Table of mean nearest-neighbour distance, surface energy and work function for a set of films with (0001) faces

Calculations with PBE in VASP 6.6.1 have now been completed for 13 films with (0001) faces, and the table presents the resulting mean nearest-neighbour distance, surface energy and work function.

```
crystal         crystal structure    film  mean nearest-neighbour distance (Å)  surface energy (J/m²)  work function (eV)
Pt2Rh(0001)             CdI2 type   6.8 Å                                2.742                  1.401                5.61
NiIr2(0001)             CdI2 type  12.8 Å                                2.577                  1.994                5.54
Rh(0001)                      hcp   6.6 Å                                2.675                  2.028                5.27
Co3Ir(0001)              P6_3/mmc   6.2 Å                                2.496                  2.131                5.09
Ru(0001)                      hcp   6.4 Å                                2.600                  2.545                4.96
Ni3Sn(0001)              P6_3/mmc   4.3 Å                                2.506                  1.325                4.66
Te(0001)                   P3_121   7.9 Å                                2.724                  0.523                4.59
Ag3Au(0001)              P6_3/mmc   9.6 Å                                2.919                  0.695                4.56
Zr(0001)                      hcp  12.9 Å                                3.087                  1.574                4.21
In(0001)                     R-3m  14.2 Å                                3.353                  0.290                3.86
Gd(0001)                      hcp   8.7 Å                                3.525                  0.885                3.43
EuCd2As2(0001)              P-3m1  21.8 Å                                2.806                  0.409                3.36
La(0001)                      hcp   9.1 Å                                3.705                  0.748                3.09
```

In general, the higher the surface energy, the larger the work function, with some exceptions. Ru(0001) and Pt2Rh(0001) form an exception: the higher surface energy belongs to Ru(0001) (2.545 J/m², compared with 1.401 J/m²), whereas its work function (4.96 eV) is smaller than that of Pt2Rh(0001) (5.61 eV). The values of surface energy are bounded by those of Ru(0001) and In(0001), at 2.545 J/m² and 0.290 J/m² respectively.